I ran PBE+D3(BJ) calculations in GPAW 26.7.0 for 17 crystals that contain antimony. The table gives the resulting mean nearest-neighbour distance, effective electron mass and density for each of them.

| crystal | structure | mean nearest-neighbour distance (Å) | electron mass (mₑ) | density (g/cm³) |
|---|---|---|---|---|
| SbAsF6 | Pm | 1.881 | 1.60 | 3.87 |
| Bi3SbS4Br4 | Pm | 2.742 | 0.39 | 6.22 |
| BiSbI6 | P312 | 3.044 | 0.35 | 5.47 |
| BiSb3S4Br4 | Pm | 2.684 | 0.39 | 5.39 |
| Sb2SeSI2 | Pmc2_1 | 2.763 | 0.33 | 5.65 |
| SbSI | Pnma | 2.709 | 0.33 | 5.40 |
| TaSbCl8 | P2 | 2.368 | 2.23 | 3.40 |
| CuSbCl4 | C2/m | 2.586 | 0.70 | 3.68 |
| CdSbS3 | C2/m | 2.428 | 0.21 | 4.66 |
| BiSbS2Br2 | Pmn2_1 | 2.716 | 0.40 | 5.81 |
| SbPF10 | P-1 | 1.745 | 1.25 | 3.36 |
| NaSbI2Cl2 | P3m1 | 2.918 | 0.93 | 4.23 |
| SbI3Cl3F5 | P1 | 2.139 | 2.15 | 3.61 |
| SbI3Cl7F | P1 | 2.368 | 2.00 | 3.40 |
| CdSbSe3 | C2/m | 2.570 | 0.11 | 5.79 |
| Sb2Te3 | Pnma | 2.902 | 0.20 | 6.62 |
| ScSb3Te4Se2 | Pm | 2.838 | 0.27 | 6.18 |

The effective electron mass ranges from 0.11 mₑ for CdSbSe3 up to 2.23 mₑ for TaSbCl8. On the whole, density falls as effective electron mass rises in this table, though not in every case. Not every pair fits. The density of BiSbS2Br2 is higher than that of CdSbS3 (5.81 g/cm³ against 4.66 g/cm³), although the effective electron mass of BiSbS2Br2 is larger (0.40 mₑ against 0.21 mₑ). Among the 4 crystals that contain fluorine, the effective electron mass averages 1.75 mₑ. The remaining crystals average 0.53 mₑ.